**Volume per atom and band gap of crystals that contain lutetium, calculated values**

For 15 crystals that contain lutetium, the volume per atom and band gap listed here were obtained from calculations with PBE, carried out in CP2K 2026.2.

| crystal | structure | volume per atom (Å³) | band gap (eV) |
|---|---|---|---|
| Lu2InN3 | P-3m1 | 13.4 | 1.2 |
| LuTl3 | Cu3Au type | 27.3 | 0.0 |
| Lu3InN4 | P4/mmm | 13.5 | 0.4 |
| Lu2BiP | R-3m | 25.3 | 0.0 |
| LuOs2 | P6_3/mmc | 17.4 | 0.0 |
| Lu2Pb2O7 | C2/m | 17.1 | 0.9 |
| LuYAl2O6 | P-3m1 | 11.8 | 3.5 |
| LuBi2ClO4 | P4/mmm | 17.3 | 1.0 |
| LuAl2GaO6 | R3 | 10.3 | 3.9 |
| LuYO3 | R-3c | 14.3 | 3.1 |
| Lu2Y2N3F3 | Pm | 14.9 | 1.9 |
| Lu2CoRuC2 | Pmmm | 14.8 | 0.0 |
| LuGaAg2O4 | P-1 | 14.3 | 1.0 |
| LuS | rock salt | 19.4 | 0.0 |
| LuGaIn2O6 | R3 | 12.7 | 1.8 |

In general, a larger band gap is accompanied by a smaller volume per atom, though the relation is not strict. The tendency does not hold for Lu2Y2N3F3 and Lu3InN4. With a band gap of 1.9 eV, Lu2Y2N3F3 lies above Lu3InN4 at 0.4 eV, yet the volume per atom of Lu2Y2N3F3 is larger, with 14.9 Å³ against 13.5 Å³.

Another departure concerns LuBi2ClO4 and Lu2CoRuC2. Although LuBi2ClO4 possesses the larger band gap of the two, 1.0 eV as opposed to 0.0 eV, its volume per atom of 17.3 Å³ is larger than that of Lu2CoRuC2, which is 14.8 Å³. Taking separately the 3 crystals that contain gallium, one obtains a mean volume per atom of 12.4 Å³. The remaining crystals give 17.2 Å³. The volume per atom ranges from 10.3 Å³ for LuAl2GaO6 to 27.3 Å³ for LuTl3.